The calculations used PET-MAD-S 1.6+D3(BJ) as implemented in UPET. They were carried out for 9 crystals that contain titanium. The table gives the resulting density and volume per atom. The column of mean atomic mass was not calculated. It is derived from each formula.

| crystal | mean atomic mass (u) | density (g/cm³) | volume per atom (Å³) |
|---|---|---|---|
| TiSi4C5 (R3m) | 22.03 | 3.4 | 10.760 |
| TiO2 (Pbcn) | 26.62 | 4.4 | 10.131 |
| ZrTiSi2O8 (P3) | 26.94 | 2.3 | 19.177 |
| CaTiSO2 (P4/mmm) | 30.40 | 3.5 | 14.462 |
| SrTiO3 (R3m) | 36.70 | 5.2 | 11.808 |
| BaTiSO2 (P4/mmm) | 49.85 | 5.2 | 15.841 |
| Ti2Br3Cl5 (P1) | 51.27 | 3.2 | 26.783 |
| TiSn4S10 (C2/m) | 56.22 | 4.2 | 22.290 |
| TiPbSO2 (P4/mmm) | 63.83 | 7.0 | 15.091 |

In most pairs of crystals, the one with the higher mean atomic mass also has the larger volume per atom. SrTiO3 does not fit this pattern when set beside ZrTiSi2O8. Its mean atomic mass is higher, 36.70 u against 26.94 u. Its volume per atom is smaller, 11.808 Å³ against 19.177 Å³. No crystal in the table exceeds the volume per atom of Ti2Br3Cl5, which is 26.783 Å³. None falls below that of TiO2, which is 10.131 Å³. Taken together, the 6 crystals that contain oxygen average 14.418 Å³ in volume per atom. The remaining crystals average 19.944 Å³. TiO2 and ZrTiSi2O8 are close in mean atomic mass, with 26.62 u and 26.94 u. They are far apart in volume per atom, with 10.131 Å³ and 19.177 Å³.